### Table of band gap and density: crystals of space group P3m1

This table holds calculated band gap and density for 13 crystals of space group P3m1. The method was r2SCAN, and the program was VASP 6.6.1. Mean atomic mass needs no calculation and is derived from the formula.

| crystal | mean atomic mass (u) | band gap (eV) | density (g/cm³) |
|---|---|---|---|
| ScAl7N8 | 21.6 | 4.7 | 3.31 |
| Al2InN3 | 35.1 | 1.6 | 4.84 |
| AlGa2P3 | 43.2 | 1.9 | 3.53 |
| Ga3AsP2 | 57.7 | 1.6 | 4.55 |
| LaYN2 | 64.0 | 2.2 | 5.39 |
| SiGe5 | 65.2 | 0.6 | 4.86 |
| GaIn2P3 | 65.4 | 0.9 | 4.54 |
| Ga2SbP | 73.0 | 0.0 | 4.96 |
| Ga2InAs3 | 79.8 | 0.3 | 5.38 |
| Sn2C | 83.1 | 0.0 | 6.30 |
| In3SbAs2 | 102.7 | 0.0 | 5.54 |
| GeSn2 | 103.3 | 0.0 | 5.53 |
| GeSn5 | 111.0 | 0.0 | 5.55 |

Where the band gap is larger, the mean atomic mass is mostly lower. The tendency fails for LaYN2 and Al2InN3: band gap 2.2 eV against 1.6 eV, mean atomic mass 64.0 u against 35.1 u. The crystal with the larger band gap, LaYN2, has the higher mean atomic mass. Mean band gap: 2.8 eV for the 3 crystals that contain nitrogen, 0.5 eV for the others.